Below are 11 sulfur-doped crystals. For each one, the table shows the change in volume per atom, gap between filled and empty levels and substitution energy that come out of our PBEsol calculations in the unnamed plane-wave code.

```
crystal,crystal structure,defect,change in volume (%),gap between filled and empty levels (eV),substitution energy (eV)
SrSiO3,cubic perovskite,"S-doped, cell of 40 atoms",8.04,2.2,5.65
Zr2HfTiO8,P2,"S-doped, cell of 48 atoms",0.83,2.4,4.29
LiNbO3,R3c,"S-doped, cell of 40 atoms",3.64,2.0,4.06
NbGaO4,C2/m,"S-doped, cell of 36 atoms",3.05,2.5,4.03
Ga3AlN4,P3m1,"S-doped, cell of 32 atoms",4.51,0.0,2.60
SrN6,Fddd,"S-doped, cell of 42 atoms",2.37,0.9,1.34
Y2ScInN4,P4mm,"S-doped, cell of 32 atoms",2.76,0.0,0.39
GaIn3BiAs3,Amm2,"S-doped, cell of 32 atoms",0.53,0.0,-0.10
ZnSnAs2,I-42d,"S-doped, cell of 32 atoms",0.13,0.0,-0.11
MgCu2SiSe4,Pmn2_1,"S-doped, cell of 32 atoms",-1.07,0.9,-0.44
AlAgTe2,I-42d,"S-doped, cell of 32 atoms",-2.28,1.1,-0.68
```

If we compare any two crystals, the one with the larger change in volume per atom most often has the higher substitution energy as well. Compare S-doped Ga3AlN4 with S-doped Zr2HfTiO8. With 4.51 % against 0.83 %, S-doped Ga3AlN4 has the larger change in volume per atom, yet its substitution energy of 2.60 eV comes out lower than the 4.29 eV we find for S-doped Zr2HfTiO8. If we scan the substitution energy column, S-doped SrSiO3 comes out on top and S-doped AlAgTe2 ends up at the bottom.